Calculated with r2SCAN in VASP 6.6.1, the ionisation energy, electron affinity and minimum direct gap of 7 films with (001) faces are collected in the table below. Relaxation of the crystal structures had been done beforehand with PBEsol.

| crystal | crystal structure | film | ionisation energy (eV) | electron affinity (eV) | minimum direct gap (eV) |
|---|---|---|---|---|---|
| Rh4SbAs3Te4(001) | – | 12 Å, Sb at the surface | 4.9 | 4.610 | 0.373 |
| HfO2(001) | I4_1/amd | 7.8 Å | 6.2 | 1.888 | 4.413 |
| Si3Ge2(001) | C2/m | 16.0 Å, H-capped | 4.9 | 3.687 | 1.238 |
| SiGe(001) | C2/m | 6.7 Å, H-capped | 5.2 | 3.456 | 1.820 |
| Mg2ZnO3(001) | I4/mmm | 12.7 Å | 4.7 | 1.862 | 3.849 |
| PbTe(001) | rock salt | 19.3 Å | 4.7 | 3.462 | 1.238 |
| TiO2(001) | Pbcn | 9.8 Å | 7.3 | 4.444 | 2.905 |

In general, a larger electron affinity goes with a smaller minimum direct gap in this table. An exception is TiO2(001) against PbTe(001): TiO2(001) has the larger electron affinity of the two (4.444 eV against 3.462 eV), yet its minimum direct gap of 2.905 eV is larger than that of PbTe(001) (1.238 eV).

At 4.413 eV, the minimum direct gap of HfO2(001) is the largest in the set. That of Rh4SbAs3Te4(001), 0.373 eV, is the smallest. Of the entries, 3 contain oxygen, and their mean minimum direct gap is 3.722 eV, compared with 1.167 eV for the remaining crystals.